The shortest interatomic distance and density of crystals that contain germanium

Listed below are 11 crystals that contain germanium together with their shortest interatomic distance and density, as calculated in the unnamed plane-wave code at the PBEsol level.

<table>
<tr><th>crystal</th><th>structure</th><th>shortest distance (Å)</th><th>density (g/cm³)</th></tr>
<tr><td>RhGe</td><td>Pnma</td><td>2.462</td><td>9.8</td></tr>
<tr><td>TaGe2</td><td>fluorite</td><td>2.680</td><td>9.1</td></tr>
<tr><td>Fe3Ge</td><td>P6_3/mmc</td><td>2.466</td><td>8.7</td></tr>
<tr><td>MnNiGe</td><td>P6_3/mmc</td><td>2.315</td><td>8.6</td></tr>
<tr><td>CoGe</td><td>C2/m</td><td>2.346</td><td>8.5</td></tr>
<tr><td>CrGe</td><td>P2_13</td><td>2.379</td><td>8.0</td></tr>
<tr><td>Ge3N4</td><td>P6_3/m</td><td>1.835</td><td>5.2</td></tr>
<tr><td>SiGe</td><td>CsCl type</td><td>2.771</td><td>5.1</td></tr>
<tr><td>GeS2</td><td>2H-MoS2 type</td><td>2.478</td><td>4.4</td></tr>
<tr><td>GeP3</td><td>R-3m</td><td>2.236</td><td>4.0</td></tr>
<tr><td>SiGe</td><td>wurtzite</td><td>2.393</td><td>3.9</td></tr>
</table>

The highest density in the table belongs to RhGe, at 9.8 g/cm³, and the lowest to SiGe (wurtzite), at 3.9 g/cm³. Sorting the crystals by shortest interatomic distance does not bring any clear order to the density. With shortest interatomic distances of 2.379 Å and 2.393 Å, CrGe and SiGe (wurtzite) are close in this respect, yet the density is 8.0 g/cm³ for the one and 3.9 g/cm³ for the other.